Listed below are 11 crystals that contain tellurium together with their band gap and minimum optical phonon frequency, as calculated in GPAW at the PBE+D3(BJ) level. We include the mean atomic mass for comparison, but it is derived from the formula rather than from the calculations.

```
crystal	structure	band gap (eV)	mean atomic mass (u)	min. optical phonon at Γ (cm⁻¹)
BiSbTe2Se	P2_1/m	0.000	133	38
TiTe2	CdI2 type	0.000	101	102
HfTe2	CdI2 type	0.000	145	104
NbTe2	CdI2 type	0.000	116	113
SnTe2	CdI2 type	0.000	125	107
TaTe2	R-3m	0.000	145	110
AsPTe3	C2/m	0.181	98	50
Ga2In2TeSe3	Pm	0.291	92	42
LaInTe3	P3m1	0.672	127	24
CdTe	wurtzite	0.785	120	24
MgTe	wurtzite	2.599	76	35
```

The band gap and the minimum optical phonon frequency tend to move in opposite directions: a larger band gap mostly goes with a lower minimum optical phonon frequency. The trend does not hold for AsPTe3 and BiSbTe2Se. Although the band gap of AsPTe3 is larger (0.181 eV against 0.000 eV), its minimum optical phonon frequency of 50 cm⁻¹ is higher than the 38 cm⁻¹ of BiSbTe2Se.